# Computed substitution energy, distance to the site's neighbours and change in volume per atom in point defects in crystals that contain nitrogen

The table lists the substitution energy, distance to the site's neighbours and change in volume per atom of 10 point defects in crystals that contain nitrogen, calculated with PET-OMat-S in UPET.

| crystal | crystal structure | defect | substitution energy (eV) | mean distance to neighbours (Å) | change in volume (%) |
|---|---|---|---|---|---|
| Si3N4 | P31c | V-doped, cell of 28 atoms | 1.82 | 1.8794 | 1.958 |
| ZrTi4N5 | I4/m | V-doped, cell of 40 atoms | 1.54 | 2.1594 | −0.316 |
| Al2GaN3 | Cmc2_1 | Hg-doped, cell of 24 atoms | 5.03 | 2.2121 | 3.760 |
| TaNb3N4 | P-6m2 | C-doped, cell of 32 atoms | 1.38 | 2.2410 | 0.326 |
| YBe2BrN2 | P-6m2 | Se-doped, cell of 24 atoms | 0.72 | 2.2547 | −0.996 |
| Zr2TaC2N | I4/mmm | Ti-doped, cell of 30 atoms | 0.16 | 2.2551 | −1.274 |
| Ta3Nb5N8 | Pm | Zr-doped, cell of 32 atoms | −1.37 | 2.2663 | 0.571 |
| Zr2HfN3 | I4/mmm | Ta-doped, cell of 30 atoms | 1.80 | 2.2686 | −0.619 |
| YSc4InN6 | Cm | Sn-doped, cell of 24 atoms | 5.15 | 2.3024 | 0.950 |
| ZrTi2CN2 | I4mm | S-doped, cell of 30 atoms | 2.91 | 2.4080 | 3.853 |

The largest change in volume per atom in the table belongs to S-doped ZrTi2CN2 (3.853 %), the smallest to Ti-doped Zr2TaC2N (−1.274 %). As a rule, the crystals with the higher substitution energy are also those whose change in volume per atom is larger. Ta-doped Zr2HfN3 and Zr-doped Ta3Nb5N8 go against this tendency. The substitution energy of Ta-doped Zr2HfN3 is higher (1.80 eV against −1.37 eV), while its change in volume per atom is smaller: −0.619 % against 0.571 %. These are neutral defects, and the stated energies correspond to exchanging atoms with the pure elements.